Computed minimum optical phonon frequency, band gap and mean nearest-neighbour distance for crystals of space group P6_3/mmc

The table lists the minimum optical phonon frequency, band gap and mean nearest-neighbour distance of 9 crystals of space group P6_3/mmc, calculated with revPBE in SIESTA 5.4.2. The mean atomic mass was not a calculated result but followed from the formula.

| crystal | min. optical phonon at Γ (cm⁻¹) | band gap (eV) | mean atomic mass (u) | mean nearest-neighbour distance (Å) |
|---|---|---|---|---|
| NiPdSi | -59.39 | 0.0 | 64.40 | 2.4536 |
| Hf2SN2 | 44.86 | 0.9 | 83.41 | 2.2719 |
| NaNbS2 | 50.75 | 0.6 | 45.00 | 2.6103 |
| ScN | 206.82 | 0.5 | 29.48 | 2.1647 |
| Al | 81.38 | 0.0 | 26.98 | 2.8420 |
| K3Sb | 36.06 | 0.5 | 59.76 | 3.6053 |
| K3P | 59.22 | 0.3 | 37.07 | 3.3563 |
| NiPtSi | -76.79 | 0.0 | 93.95 | 2.4574 |
| NiIrSi | -112.94 | 0.0 | 93.00 | 2.4251 |

A higher minimum optical phonon frequency tended to go with a lower mean atomic mass. This did not hold for Hf2SN2 and NiPdSi. Hf2SN2 had a higher minimum optical phonon frequency (44.86 cm⁻¹, against -59.39 cm⁻¹ for NiPdSi), and yet its mean atomic mass was higher: 83.41 u against 64.40 u. Across the table, the 3 crystals that contain silicon had a mean minimum optical phonon frequency of -83.04 cm⁻¹, and the others one of 79.85 cm⁻¹. Negative entries in the table of phonon frequencies denoted imaginary frequencies. Where they appeared, the structure was not stable in the form computed.